**Table of mean nearest-neighbour distance, band gap and density for crystals of 5 elements**

Calculated values of the mean nearest-neighbour distance, band gap and density follow for 14 crystals of 5 elements. The method is PBE, and the program is VASP 6.6.1. PBE tends to give band gaps below the measured ones.

| crystal | structure | mean nearest-neighbour distance (Å) | band gap (eV) | density (g/cm³) |
|---|---|---|---|---|
| NiCuAg2Au4Sn4 | C2/m | 2.75 | 0.0 | 11.208 |
| BaLiLaHf3O9 | P3m1 | 2.13 | 3.4 | 7.476 |
| RbK2Cr2AgO8 | P-3m1 | 1.96 | 2.3 | 3.477 |
| BaCaNbFeO6 | F-43m | 2.17 | 0.0 | 5.374 |
| Al2Ga3InSb4As2 | Cm | 2.59 | 0.0 | 4.860 |
| Ba3Zn3P2TeO14 | P321 | 1.86 | 2.9 | 4.920 |
| BaLiLuTeO6 | F-43m | 2.12 | 2.8 | 7.178 |
| LaLuY2N3F3 | Pm | 2.29 | 1.6 | 6.236 |
| ZrHf2NbPb4O12 | I4/mmm | 2.22 | 0.0 | 9.102 |
| Mn6ZnHgCN | P4/mmm | 2.11 | 0.0 | 8.424 |
| BaSrMgTeO6 | F-43m | 2.15 | 2.0 | 5.843 |
| ZrHf2Ti4NbSi8 | Pmm2 | 2.64 | 0.0 | 6.222 |
| Cs2CdFeC6N6 | Fm-3m | 1.63 | 4.0 | 3.101 |
| Sc2AlGa3In2O12 | R3 | 1.98 | 2.8 | 5.620 |

Highest value of mean nearest-neighbour distance: NiCuAg2Au4Sn4, 2.75 Å. Lowest value: Cs2CdFeC6N6, 1.63 Å. In most cases, a crystal whose mean nearest-neighbour distance is larger has a smaller band gap.

Compare BaLiLaHf3O9 with RbK2Cr2AgO8: the mean nearest-neighbour distance is 2.13 Å and 1.96 Å, so BaLiLaHf3O9 has the larger mean nearest-neighbour distance. The band gap of BaLiLaHf3O9 (3.4 eV) is nevertheless larger than that of RbK2Cr2AgO8 (2.3 eV). With mean nearest-neighbour distance values of 2.13 Å and 2.17 Å, BaLiLaHf3O9 and BaCaNbFeO6 are nearly alike in this respect, yet their band gap is 3.4 eV and 0.0 eV, respectively.